**Density and mean nearest-neighbour distance of crystals of space group P4/mmm**

The values in this table were calculated, not taken from elsewhere: density and mean nearest-neighbour distance for 10 crystals of space group P4/mmm, from LDA+U runs in SIESTA 5.4.2. Unlike the other columns, the mean atomic mass came from the formula alone.

| crystal | density (g/cm³) | mean nearest-neighbour distance (Å) | mean atomic mass (u) |
|---|---|---|---|
| Ca2ZrTiO6 | 4.224 | 2.0968 | 31.52 |
| SrTi2SnO6 | 5.632 | 2.1010 | 39.81 |
| BaSr2Ti3O9 | 5.556 | 2.1079 | 40.01 |
| Ti2SnPbO6 | 7.211 | 2.1118 | 51.76 |
| BaSrTi2O6 | 5.738 | 2.1119 | 41.67 |
| Sr2TiSnO6 | 5.836 | 2.1206 | 43.78 |
| Sr2ZrTiO6 | 5.334 | 2.1244 | 41.03 |
| ZrTiPb2O6 | 8.296 | 2.1350 | 64.95 |
| Ba2TiSnO6 | 6.777 | 2.1578 | 53.72 |
| Ba2HfTiO6 | 7.478 | 2.1625 | 59.70 |

There was a general tendency for a higher mean atomic mass to go with a larger mean nearest-neighbour distance. This did not hold for Ti2SnPbO6 compared with Sr2ZrTiO6. With a higher mean atomic mass of 51.76 u against 41.03 u, Ti2SnPbO6 still had a smaller mean nearest-neighbour distance, 2.1118 Å against 2.1244 Å. The smallest mean nearest-neighbour distance belonged to Ca2ZrTiO6 (2.0968 Å) and the largest mean nearest-neighbour distance to Ba2HfTiO6 (2.1625 Å).